The density, formation energy and mean nearest-neighbour distance of crystals that contain tungsten

For 19 crystals that contain tungsten we have calculated the density, formation energy and mean nearest-neighbour distance with PBEsol, using GPAW 26.7.0, and the results are collected in the following table.

```json
[
  {"crystal": "W2Mo2Si7Ge (Pm)", "density (g/cm³)": 8.5, "formation energy (eV/atom)": -0.466, "mean nearest-neighbour distance (Å)": 2.5919},
  {"crystal": "Ti4IrW3Si8 (Pm)", "density (g/cm³)": 8.5, "formation energy (eV/atom)": -0.447, "mean nearest-neighbour distance (Å)": 2.4848},
  {"crystal": "BaWO4 (I4_1/a)", "density (g/cm³)": 6.4, "formation energy (eV/atom)": -2.680, "mean nearest-neighbour distance (Å)": 1.9406},
  {"crystal": "Co6WMo (P-6m2)", "density (g/cm³)": 11.8, "formation energy (eV/atom)": -0.120, "mean nearest-neighbour distance (Å)": 2.4694},
  {"crystal": "Ta3W3B2P2 (Amm2)", "density (g/cm³)": 14.8, "formation energy (eV/atom)": -0.458, "mean nearest-neighbour distance (Å)": 2.3225},
  {"crystal": "RuW7 (Im-3m)", "density (g/cm³)": 18.7, "formation energy (eV/atom)": 0.088, "mean nearest-neighbour distance (Å)": 2.7172},
  {"crystal": "Al2W (P6_3/mmc)", "density (g/cm³)": 7.5, "formation energy (eV/atom)": 0.393, "mean nearest-neighbour distance (Å)": 2.5315},
  {"crystal": "YTaW2Mo2 (Imm2)", "density (g/cm³)": 12.8, "formation energy (eV/atom)": 0.098, "mean nearest-neighbour distance (Å)": 2.8182},
  {"crystal": "Cr2WB3 (Cmcm)", "density (g/cm³)": 9.9, "formation energy (eV/atom)": -0.506, "mean nearest-neighbour distance (Å)": 1.9850},
  {"crystal": "TaW3Si8 (C2/m)", "density (g/cm³)": 9.7, "formation energy (eV/atom)": -0.457, "mean nearest-neighbour distance (Å)": 2.6184},
  {"crystal": "Ta3WS8 (Cmmm)", "density (g/cm³)": 7.1, "formation energy (eV/atom)": -0.837, "mean nearest-neighbour distance (Å)": 2.3930},
  {"crystal": "Ru3W (Pmmm)", "density (g/cm³)": 14.5, "formation energy (eV/atom)": 0.070, "mean nearest-neighbour distance (Å)": 2.6710},
  {"crystal": "PtW2 (fluorite)", "density (g/cm³)": 17.2, "formation energy (eV/atom)": 0.927, "mean nearest-neighbour distance (Å)": 2.6046},
  {"crystal": "TaAl4W (Cmmm)", "density (g/cm³)": 8.4, "formation energy (eV/atom)": 0.020, "mean nearest-neighbour distance (Å)": 2.7237},
  {"crystal": "Ta3Al5W2 (P4/mmm)", "density (g/cm³)": 10.9, "formation energy (eV/atom)": -0.072, "mean nearest-neighbour distance (Å)": 2.7732},
  {"crystal": "TaWSe4 (Cmmm)", "density (g/cm³)": 8.7, "formation energy (eV/atom)": -0.347, "mean nearest-neighbour distance (Å)": 2.5034},
  {"crystal": "FeW3 (R-3m)", "density (g/cm³)": 17.1, "formation energy (eV/atom)": 0.143, "mean nearest-neighbour distance (Å)": 2.6674},
  {"crystal": "WSn2 (P6_222)", "density (g/cm³)": 12.2, "formation energy (eV/atom)": 0.405, "mean nearest-neighbour distance (Å)": 2.8870},
  {"crystal": "WMo (P4/nmm)", "density (g/cm³)": 15.0, "formation energy (eV/atom)": -0.006, "mean nearest-neighbour distance (Å)": 2.7180}
]
```

On the whole, the mean nearest-neighbour distance is larger where the formation energy is higher. This is a tendency, not a strict law. Exceptions exist, and Al2W and Ta3Al5W2 provide one. Although Al2W has the higher formation energy of the two, 0.393 eV/atom against -0.072 eV/atom, its mean nearest-neighbour distance of 2.5315 Å is smaller than that of Ta3Al5W2, 2.7732 Å. The highest formation energy in the table belongs to PtW2 (0.927 eV/atom), the lowest to BaWO4 (-2.680 eV/atom).